Crystals of three elements and their calculated minimum direct gap, mean nearest-neighbour distance and density

The following table covers 10 crystals of three elements. Their minimum direct gap, mean nearest-neighbour distance and density are not measured values but results of optB88-vdW calculations that I carried out with SIESTA. I obtained the mean atomic mass from the formula, not from the calculations.

| crystal | structure | minimum direct gap (eV) | mean nearest-neighbour distance (Å) | mean atomic mass (u) | density (g/cm³) |
|---|---|---|---|---|---|
| ZrSeS | P2/m | 0.64 | 2.6205 | 67.42 | 4.6 |
| CuAg3Cl4 | P-43m | 0.72 | 2.4538 | 66.12 | 4.3 |
| WMoTe4 | P-6m2 | 0.82 | 2.7723 | 131.70 | 8.1 |
| In4BrCl3 | P4/mmm | 1.21 | 3.3154 | 80.69 | 4.7 |
| TiSi3O8 | P2/m | 1.22 | 1.8162 | 21.68 | 4.1 |
| LaSF | P4/nmm | 1.52 | 2.7100 | 63.32 | 5.4 |
| NbVO5 | Cm | 1.85 | 1.7840 | 31.98 | 4.0 |
| YTaO4 | Cmmm | 2.56 | 2.0358 | 55.64 | 6.9 |
| Mg2ZnCl6 | C2/m | 4.76 | 2.4974 | 36.30 | 2.8 |
| BaClF | P4/nmm | 5.83 | 2.8499 | 63.93 | 4.5 |

- As a tendency, the mean nearest-neighbour distance and the mean atomic mass rise together: the crystals whose mean nearest-neighbour distance is larger are mostly those whose mean atomic mass is higher.
- The tendency does not hold for LaSF and CuAg3Cl4. The mean nearest-neighbour distance is 2.7100 Å for LaSF and 2.4538 Å for CuAg3Cl4, so it is larger for LaSF, whereas the mean atomic mass of LaSF (63.32 u) is lower than that of CuAg3Cl4 (66.12 u).
- Another case I found runs against the trend as well. For BaClF the mean nearest-neighbour distance is 2.8499 Å and for ZrSeS it is 2.6205 Å, so BaClF has the larger mean nearest-neighbour distance. Even so, the mean atomic mass of BaClF, 63.93 u, is lower than that of ZrSeS, 67.42 u.
- In4BrCl3 has the largest mean nearest-neighbour distance in the table, at 3.3154 Å, while NbVO5 has the smallest, at 1.7840 Å.